The table lists density and volume per atom for 10 crystals of space group P-1, calculated with PBEsol in VASP 6.6.1. Mean atomic masses come from the formulas, not from the calculations.

```
crystal	density (g/cm³)	volume per atom (Å³)	mean atomic mass (u)
B	2.7	6.64	10.8
Nb	8.8	17.49	92.9
YAl3N4	4.0	11.75	28.2
Al	2.7	16.58	27.0
In2Se3	6.0	25.92	93.3
Ag	10.7	16.69	107.9
SrSiH6	2.7	9.52	15.2
PtS2	7.0	20.35	86.4
Zn15Ni4	8.1	13.11	64.0
Se	4.3	30.39	79.0
```

Where the volume per atom is larger, the mean atomic mass is usually higher too. Compare Se and Ag: the volume per atom is larger for Se (30.39 Å³, against 16.69 Å³), but the mean atomic mass is lower (79.0 u, against 107.9 u). The volume per atom is largest for Se, at 30.39 Å³, and smallest for B, at 6.64 Å³. With almost equal volume per atom (16.58 Å³ and 16.69 Å³), Al and Ag still differ in mean atomic mass, at 27.0 u and 107.9 u.